### Crystals of space group Amm2: calculated band gap and effective hole mass

In the table below are the band gap and effective hole mass of 19 crystals of space group Amm2. These values were not taken from elsewhere but calculated by us with PBEsol in VASP 6.6.1.

```
crystal        band gap (eV)  hole mass (mₑ)
Zn4Te3Se               0.687           0.179
Zn4TeSe3               0.710           0.207
Zr2GaTlO6              1.758           0.980
Ga2In2AsP3             0.564           0.117
TaBiSb2O10             0.856           3.023
MnZn3Te3Se             0.491           0.199
ZrHf3S8                0.584           0.347
Li4CrMoO8              2.740           2.514
Ga4SiSnO10             2.271           2.622
Hf2InTlO6              2.606           1.753
Zr2TiSn3O9             1.920           0.508
ZrHfSn2Pb4O12          2.319           0.631
YNbPb2O6               2.736           0.684
KZr2BiO6               3.414           1.764
BaZr2SnO6              3.055           2.857
Ag5PS4I2               0.988           0.903
AlGaIn2AsP3            0.708           0.168
KLaZr2O6               3.204           1.387
MgHfTiO5               3.072           3.008
```

The effective hole mass ranges from 0.117 mₑ for Ga2In2AsP3 up to 3.023 mₑ for TaBiSb2O10. The table suggests that a larger effective hole mass goes, more often than not, with a larger band gap. This tendency does not hold everywhere. TaBiSb2O10 has a larger effective hole mass than YNbPb2O6 (3.023 mₑ against 0.684 mₑ), yet its band gap of 0.856 eV is smaller than the 2.736 eV of YNbPb2O6. Although the effective hole mass of TaBiSb2O10 (3.023 mₑ) is very close to that of MgHfTiO5 (3.008 mₑ), the two differ clearly in band gap, with 0.856 eV against 3.072 eV.